Calculated minimum optical phonon frequency, shear modulus, density and bulk modulus of crystals that contain molybdenum

Calculated minimum optical phonon frequency, shear modulus, density and bulk modulus are given for 11 crystals that contain molybdenum. The calculations used PET-OMAD-S and were run in UPET.

```
crystal             min. optical phonon at Γ (cm⁻¹)  shear modulus (GPa)  density (g/cm³)  bulk modulus (GPa)
ZrMoTe8 (P422)                                   62                   17              6.9               35.16
Ti2NbAl12Mo (Pmmm)                              138                   81              4.1              115.58
Al5Mo (P6_322)                                  144                   93              4.2              126.91
Ti3MoSi2Ge2 (Pmm2)                              105                   63              6.1              143.51
MoSiGe (Pmc2_1)                                 124                  121              7.4              179.44
Ti2TaMo3 (Cmmm)                                  57                   48              9.9              184.01
TiTaMo2 (Pmmm)                                  136                   45             11.0              191.54
HfMoN (P3m1)                                    109                   92             12.0              229.26
NbWMo2 (P2/m)                                   152                   87             12.2              242.07
Zr2HfMoC4 (Cm)                                  126                  155              8.9              242.23
Nb5MoN6 (Amm2)                                  159                  170              8.6              301.97
```

Of the crystals listed, NbWMo2 has the highest density, at 12.2 g/cm³, and Ti2NbAl12Mo the lowest, at 4.1 g/cm³. In general, the density is higher where the bulk modulus is higher. The relation is a tendency, not a rule. The tendency does not hold for Nb5MoN6 compared with TiTaMo2. With a higher bulk modulus (301.97 GPa, against 191.54 GPa for TiTaMo2), Nb5MoN6 has a lower density, 8.6 g/cm³ against 11.0 g/cm³. The bulk modulus of NbWMo2 (242.07 GPa) is close to that of Zr2HfMoC4 (242.23 GPa), while their densities differ markedly: 12.2 g/cm³ against 8.9 g/cm³.